Point defects in crystals that contain selenium: calculated distance to the site's neighbours and change in volume per atom

This table gives the distance to the site's neighbours and change in volume per atom of 7 point defects in crystals that contain selenium, as obtained from PET-OMat-S+D3(BJ) calculations carried out in UPET 0.3.1.

\begin{tabular}{lrrrr}
\hline
crystal & crystal structure & defect & mean distance to neighbours (Å) & change in volume (\%) \\
\hline
Ga4SeS3 & P3m1 & I-doped, −2.4\% biaxial strain in the (0001) plane, cell of 32 atoms & 2.7241 & 1.046 \\
ZrHf2Se6 & P-3m1 & Sc-doped, cell of 36 atoms & 2.6808 & -0.265 \\
HfSe2 & CdI2 type & 11.1\% Ga & 2.6452 & -0.593 \\
Ga2In2Se3S & P3m1 & Mn-doped, cell of 32 atoms & 2.4435 & -1.430 \\
WMoSe4 & P-3m1 & P-doped, cell of 36 atoms & 2.4430 & -0.638 \\
SiSe2 & Ibam & V-doped, cell of 36 atoms & 2.3491 & -0.380 \\
In2SeS & P-6m2 & N-doped, cell of 32 atoms & 2.1532 & -2.215 \\
\hline
\end{tabular}

- Of all entries, I-doped Ga4SeS3 shows the largest change in volume per atom, at 1.046 %, while N-doped In2SeS shows the smallest change in volume per atom, at -2.215 %.
- In most cases, a larger change in volume per atom goes together with a larger distance to the site's neighbours.
- The trend does not hold for V-doped SiSe2 and Mn-doped Ga2In2Se3S. Although V-doped SiSe2 has the larger change in volume per atom of the two (-0.380 % against -1.430 %), its distance to the site's neighbours is smaller than that of Mn-doped Ga2In2Se3S (2.3491 Å against 2.4435 Å).